This table gives Poisson's ratio, formation energy and density for 11 crystals of space group P6_3/mmc. They were computed in SIESTA 5.4.2 at the LDA level.

\begin{tabular}{lrrr}
\hline
crystal & Poisson's ratio & formation energy (eV/atom) & density (g/cm³) \\
\hline
ScInSe3 & 0.412 & -1.0088 & 5.156 \\
CdSe & 0.389 & -0.4536 & 6.049 \\
GaTe & 0.247 & -0.3021 & 5.596 \\
Na3Sb & 0.241 & -0.4837 & 2.891 \\
GaS & 0.238 & -0.7581 & 4.073 \\
BN & 0.232 & -1.7128 & 2.412 \\
MoSe2 & 0.222 & -0.6899 & 7.151 \\
NaTaO2 & 0.217 & -2.6861 & 9.376 \\
WS2 & 0.197 & -1.1098 & 8.096 \\
WSe2 & 0.197 & -0.5295 & 9.553 \\
WTe2 & 0.184 & 0.0013 & 10.008 \\
\hline
\end{tabular}

The Poisson's ratio is highest for ScInSe3 (0.412) and lowest for WTe2 (0.184). Across the table, the density tends to be lower in crystals whose Poisson's ratio is higher. CdSe and BN go against this tendency. The Poisson's ratio of CdSe is higher (0.389 against 0.232), yet its density is higher: 6.049 g/cm³ against 2.412 g/cm³.